## Surface energy, minimum direct gap and ionisation energy for films that contain antimony

Calculated values of surface energy, minimum direct gap and ionisation energy follow for 17 films that contain antimony. Method: r2SCAN. Program: VASP.

```
crystal            crystal structure    film  surface energy (J/m²)  minimum direct gap (eV)  ionisation energy (eV)
KCdSb(100)                    P4/nmm  19.2 Å                    0.4                     0.51                    3.34
Ga6Sb2AsP3(100)                   C2   6.1 Å                    0.7                     0.69                    5.37
NaCdSb(010)                     Pnma   9.4 Å                    0.4                     0.71                    3.93
GaIn4Sb5(100)                  I-4m2   9.3 Å                    0.5                     0.75                    4.74
In5Sb3As2(11-20)                 R3m   6.7 Å                    0.5                     0.82                    4.94
Ga2InSb3(010)                   Imm2  13.5 Å                    0.5                     0.87                    4.70
Ga4BSb2As3(11-20)                R3m   8.0 Å                    0.6                     0.96                    4.94
Ga3In2Sb5(100)                  Imm2   8.9 Å                    0.5                     0.98                    4.78
Al2Ga3InSb6(010)                  Cm  13.1 Å                    0.6                     1.01                    4.83
B3Sb2As(100)                    Imm2   3.6 Å                    1.0                     1.54                    5.22
NaSbO3(100)                     Pnma   8.2 Å                    1.5                     1.55                    6.46
Al2SbAs(11-20)                   R3m   8.4 Å                    0.7                     1.60                    5.32
GaInSbP(11-20)                  P3m1   4.2 Å                    0.3                     1.72                    5.44
AlSb(110)                zinc blende   4.4 Å                    0.5                     1.90                    5.39
Al2GaSb2As(100)                 Imm2   4.3 Å                    0.5                     1.93                    5.45
MgSb2O6(100)                P4_2/mnm   7.1 Å                    1.5                     2.34                    8.56
KSbO3(10-11)                     R-3   9.1 Å                    0.7                     3.12                    4.91
```

The smallest minimum direct gap is that of KCdSb(100), 0.51 eV. The largest is that of KSbO3(10-11), 3.12 eV. The ionisation energy and the minimum direct gap broadly rise together in this table. Not every pair follows the tendency. Ga6Sb2AsP3(100) has a higher ionisation energy than Ga3In2Sb5(100) (5.37 eV and 4.78 eV), but its minimum direct gap is smaller (0.69 eV and 0.98 eV). NaSbO3(100) is another exception. It has the higher ionisation energy (6.46 eV against 4.91 eV for KSbO3(10-11)), yet its minimum direct gap is smaller, at 1.55 eV against 3.12 eV.